The table lists the ionisation energy, band gap, electron affinity and mean nearest-neighbour distance of 7 films with (11-20) faces, calculated with r2SCAN in the unnamed plane-wave code.

| crystal | crystal structure | film | ionisation energy (eV) | band gap (eV) | electron affinity (eV) | mean nearest-neighbour distance (Å) |
|---|---|---|---|---|---|---|
| Ga2CO(11-20) | R3m | 9.9 Å | 4.582 | 0.2 | 4.4 | 1.9020 |
| In2AsN(11-20) | P3m1 | 7.7 Å | 5.110 | 0.5 | 4.6 | 2.2357 |
| AlInSbAs(11-20) | P3m1 | 13.0 Å | 5.141 | 1.1 | 4.0 | 2.5437 |
| Hg5Te2S3(11-20) | R3m | 6.6 Å | 5.646 | 1.3 | 4.4 | 2.5650 |
| MgO(11-20) | wurtzite | 13.2 Å | 5.869 | 3.8 | 2.0 | 1.9433 |
| ZnSe(11-20) | wurtzite | 6.0 Å | 6.177 | 2.8 | 3.4 | 2.3955 |
| Li2NbBiO6(11-20) | R-3 | 5.2 Å | 7.053 | 1.7 | 5.4 | 1.9377 |

The ionisation energy ranges from 4.582 eV for Ga2CO(11-20) to 7.053 eV for Li2NbBiO6(11-20). There is a general trend in the table. When the ionisation energy is higher, the band gap is in most cases larger as well. An exception can be seen in Li2NbBiO6(11-20) and MgO(11-20). With an ionisation energy of 7.053 eV against 5.869 eV, Li2NbBiO6(11-20) has the higher ionisation energy, and still its band gap is smaller: 1.7 eV against 3.8 eV for MgO(11-20).